Crystals that contain sulfur: density of states near the Fermi level and net spin moment per atom

The table contains 15 crystals that contain sulfur together with their density of states near the Fermi level and net spin moment per atom, which were calculated with LDA (VWN) in FLEUR. The atomic positions and cell shapes came from an earlier relaxation with PBE+D3(BJ). No calculation was needed for the mean atomic mass, as it was obtained from the formula of each crystal.

```
crystal,structure,DOS within 0.2 eV of the Fermi level (states/eV per atom),mean atomic mass (u),net moment per atom (μB)
TaReSe2S2,P3m1,0.73,98,0.00
VMoTe3S,P3m1,0.58,94,0.07
NbReSe3S,P3m1,0.73,91,0.00
VWSe3S,P3m1,0.41,84,0.10
VPtSe2S2,P-3m1,0.49,78,0.21
VWSe2S2,P-6m2,0.42,76,0.09
NbReS4,P-6m2,0.75,68,0.00
ZrReS4,P-6m2,0.60,68,0.00
VSnSe2S2,P3m1,0.39,65,0.17
VWS4,P-6m2,0.51,61,0.00
VSnS4,P2/m,0.52,50,0.08
TiVSeS3,P3m1,0.60,46,0.05
CoS,P4/nmm,1.07,45,0.06
VS2,P6_3/mmc,0.98,38,0.00
TiVS4,P2/m,0.59,38,0.00
```

CoS had the highest density of states near the Fermi level of all the crystals, 1.07 states/eV per atom, whereas the density of states near the Fermi level of VSnSe2S2 was the lowest, 0.39 states/eV per atom. Crystals with a higher density of states near the Fermi level tended to have a smaller net spin moment per atom.

The trend was broken by CoS and ZrReS4: although the density of states near the Fermi level of CoS (1.07 states/eV per atom) was higher than that of ZrReS4 (0.60 states/eV per atom), its net spin moment per atom (0.06 μB) was larger than that of ZrReS4 (0.00 μB). A second departure from the tendency appeared for TiVSeS3 against VWS4. The higher density of states near the Fermi level belonged to TiVSeS3 (0.60 states/eV per atom, compared with 0.51 states/eV per atom for VWS4), but the net spin moment per atom we calculated for TiVSeS3 (0.05 μB) is larger than that for VWS4 (0.00 μB). Averaged over the 10 crystals that contain vanadium, the density of states near the Fermi level was 0.55 states/eV per atom. For the other crystals it was 0.78 states/eV per atom.